Density, formation energy and mean nearest-neighbour distance for a set of crystals that contain silicon

The following table presents calculated values of the density, formation energy and mean nearest-neighbour distance for 6 crystals that contain silicon. The calculations were performed in UPET with PET-MAD-S 1.6.

| crystal | density (g/cm³) | formation energy (eV/atom) | mean nearest-neighbour distance (Å) |
|---|---|---|---|
| BaSi2 (Pnma) | 3.64 | -0.4695 | 2.7325 |
| Mg4Si2GeSnN8 (P1) | 4.05 | -0.9877 | 1.8672 |
| BaSiF6 (P2/m) | 4.24 | -2.9336 | 1.9822 |
| Ti4Si3Ge (Fmmm) | 4.87 | -0.5207 | 2.6145 |
| BaSiN2 (Cmce) | 5.27 | -1.4088 | 1.9962 |
| Ta5Si3 (P6_3/mcm) | 12.95 | -0.5455 | 2.5973 |

On the whole, the formation energy is higher where the mean nearest-neighbour distance is larger. Compared with Mg4Si2GeSnN8, BaSiF6 has the larger mean nearest-neighbour distance (1.9822 Å against 1.8672 Å) and nevertheless the lower formation energy (-2.9336 eV/atom against -0.9877 eV/atom), contrary to the tendency. Among the 3 crystals that contain barium, the formation energy averages -1.6040 eV/atom, whereas the remaining crystals average -0.6846 eV/atom.